Calculated values of densities of states near the Fermi level for 15 crystals of space group Fmm2 are collected in the table. The calculations used r2SCAN in VASP 6.6.1. All structures come from an earlier relaxation with PBE, a different method. Mean atomic masses are taken from the formula and are not results of the calculations.

| crystal | DOS within 0.2 eV of the Fermi level (states/eV per atom) | mean atomic mass (u) |
|---|---|---|
| V5W3Ge | 0.944 | 97.7 |
| W3GePb5 | 0.613 | 184.5 |
| CoNi3B2 | 0.579 | 42.8 |
| Ti2W2C3N | 0.513 | 64.2 |
| Ba2Rh2N3F3 | 0.404 | 57.9 |
| Ba2Ir2N3F3 | 0.364 | 75.8 |
| Ta2W2C3N | 0.363 | 97.5 |
| Nb2W2C3N | 0.354 | 75.4 |
| W3GeSn5 | 0.206 | 135.3 |
| Li2Hg2Sn2Sb3As | 0.193 | 109.3 |
| Li2Au2Sn2Sb3As | 0.168 | 108.5 |
| Ba2Ru2N3F3 | 0.164 | 57.6 |
| Li2Ag2Sn2Sb3As | 0.142 | 90.7 |
| WSiGe | 0.112 | 94.9 |
| W3Si4Ge2 | 0.096 | 89.9 |

Here, knowing the density of states near the Fermi level of a crystal says little about its mean atomic mass. At the top of the range, V5W3Ge reaches a density of states near the Fermi level of 0.944 states/eV per atom. At the bottom stands W3Si4Ge2 with 0.096 states/eV per atom. The 4 crystals that contain tin have a mean density of states near the Fermi level of 0.177 states/eV per atom, the others one of 0.410 states/eV per atom.